The following table summarizes calculated net spin moment per atom and band gap for 14 crystals that contain oxygen. The calculations employed LDA+U as implemented in SIESTA. The geometries used here were obtained from an earlier relaxation with PBEsol.

| crystal | structure | net moment per atom (μB) | band gap (eV) |
|---|---|---|---|
| BaMnO3 | R-3m | 0.600 | 1.198 |
| NiWO4 | P2/c | 0.333 | 1.600 |
| Ca3VO4 | Pm-3m | 0.000 | 2.700 |
| BaMnO3 | P6_3/mmc | 0.600 | 1.383 |
| MnSO4 | Cmcm | 0.833 | 3.636 |
| ZnCr2O4 | spinel | 0.857 | 2.458 |
| Sr2TiMnO6 | P4/mmm | 0.300 | 0.000 |
| Ba3VMnO8 | R3m | 0.154 | 1.751 |
| V2AsPO8 | I-4 | 0.333 | 2.078 |
| NiCO3 | R-3c | 0.000 | 3.573 |
| Li2MnO2F | Cc | 0.667 | 0.833 |
| CuSiO3 | R32 | 0.200 | 0.000 |
| Ca2TiMnO6 | P4/mmm | 0.300 | 0.200 |
| Sr3VMnO8 | R3m | 0.154 | 1.689 |

The present results reveal no clear association between band gap and net spin moment per atom. With band gap values of 3.636 eV and 3.573 eV, MnSO4 and NiCO3 are nearly matched, yet their net spin moment per atom is 0.833 μB and 0.000 μB, respectively. For the 4 entries that contain vanadium, the mean net spin moment per atom amounts to 0.160 μB, as against 0.469 μB for the rest.

Whether all of these crystals can actually be made is not determined by calculations of this type, and some exist only in theory.